The volume per atom, band gap and minimum optical phonon frequency of 10 crystals of three elements are shown below. They were computed with GPAW at the RPBE+D3 level.

```
crystal  structure  volume per atom (Å³)  band gap (eV)  min. optical phonon at Γ (cm⁻¹)
Li2LaIn    Heusler                  23.0          0.000                             86.2
Al2PN         P3m1                  15.2          0.000                            143.1
Li2LaCd    Heusler                  24.2          0.000                             76.4
Li2LaAl    Heusler                  21.8          0.000                            149.3
Li2LaGa    Heusler                  21.1          0.000                             87.8
In2SeS       P-3m1                  28.7          0.524                             22.2
GaInP2         R3m                  23.5          0.694                             61.0
SiSnC2         R3m                  13.3          0.975                            167.3
GaAlAs2      P-4m2                  23.4          1.057                             83.6
Ga2SeS       P-3m1                  24.0          1.116                             22.1
```

The table shows a tendency. The higher the minimum optical phonon frequency, the smaller the volume per atom, in most cases. Compare Li2LaCd and GaInP2. The minimum optical phonon frequency is 76.4 cm⁻¹ for Li2LaCd and 61.0 cm⁻¹ for GaInP2. The volume per atom is 24.2 Å³ for Li2LaCd and 23.5 Å³ for GaInP2. So Li2LaCd has the higher minimum optical phonon frequency but the larger volume per atom. The mean minimum optical phonon frequency is 125.3 cm⁻¹ for the 3 crystals that contain aluminium. It is 74.7 cm⁻¹ for the rest. SiSnC2 has the highest minimum optical phonon frequency in the table (167.3 cm⁻¹). The lowest belongs to Ga2SeS (22.1 cm⁻¹).

The band gaps from RPBE+D3 are usually smaller than the measured ones.